The following table holds the mean nearest-neighbour distance and formation energy of 12 crystals that contain tin. All values come from calculations with PBE in GPAW.

| crystal | mean nearest-neighbour distance (Å) | formation energy (eV/atom) |
|---|---|---|
| Cs4SnPbSe6 (Cm) | 2.940 | −0.88 |
| GeSn3 (P3m1) | 2.740 | 0.05 |
| K2SrSnCl6 (P4/mmm) | 3.022 | −1.81 |
| V4GeSn3H4 (P-6m2) | 2.159 | 0.00 |
| GeSn (Imm2) | 2.597 | 0.06 |
| Sn5Te4Se (C2/m) | 3.120 | −0.30 |
| CaY2SnS6 (P-6m2) | 2.603 | −1.38 |
| MgSnSeS (Pmm2) | 2.669 | −0.78 |
| CuSnP2 (I-42d) | 2.356 | −0.03 |
| MgSnTeSe (R3m) | 2.929 | −0.64 |
| Sn2SeS (Pmn2_1) | 2.713 | −0.44 |
| WSnO5 (I4mm) | 1.865 | −1.72 |

Comparing the formation energy with the mean nearest-neighbour distance, we see no consistent pattern.